This table gives the density and mean nearest-neighbour distance for 18 crystals that contain ruthenium. The values come from calculations with MACE-MPA-0, done in MACE 0.3.16. The mean atomic mass is not a result of the calculations. It follows from the formula.

```
crystal     structure  mean atomic mass (u)  density (g/cm³)  mean nearest-neighbour distance (Å)
KRu2S6          Fd-3m                 48.18             3.60                                 2.44
NiRuSi4          C2/m                 45.35             5.34                                 2.35
La2MnRuSi2      P-4m2                 81.67             6.35                                 2.67
TiRuP           P-62m                 59.97             7.24                                 2.45
CoNiRuGe6        C2/c                 72.72             7.51                                 2.47
Ti5Ru3         P4/mmm                 67.82             7.52                                 2.65
Hf2TiRuO8          P2                 52.83             7.56                                 1.98
SmRuSi         P4/nmm                 93.17             7.67                                 2.64
RuAsN          Pmn2_1                 63.33             8.13                                 1.99
LaRu2          P6/mmm                113.68             8.45                                 2.71
CrAlRu2       Heusler                 70.28             8.65                                 2.60
Ru2SiGe        P2_1/m                 75.71             8.73                                 2.47
RuMoN           I-4m2                 70.34             9.98                                 2.03
NbRu             Cmmm                 96.99            10.03                                 2.72
NbCoRu2        P4/mmm                 88.49            10.50                                 2.70
CoRu             R-3m                 80.00            10.55                                 2.59
TaNbPtRu5        Pmm2                121.79            13.35                                 2.75
IrRu4              Cm                119.30            14.18                                 2.66
```

Crystals with a higher mean atomic mass mostly have a higher density as well. There are exceptions. Compare La2MnRuSi2 with RuAsN. The mean atomic mass is higher for La2MnRuSi2 (81.67 u) than for RuAsN (63.33 u). Still, the density of La2MnRuSi2 is lower, at 6.35 g/cm³ against 8.13 g/cm³. La2MnRuSi2 has the heavier atoms, yet it is the less dense of the two. The reason is the volume per atom, 21.35 Å³ for La2MnRuSi2 and 12.93 Å³ for RuAsN. The extra room more than makes up for the extra mass. The density ranges from 3.60 g/cm³ for KRu2S6 to 14.18 g/cm³ for IrRu4. The mean density is 11.29 g/cm³ for the 3 crystals that contain niobium. It is 8.10 g/cm³ for the remaining crystals.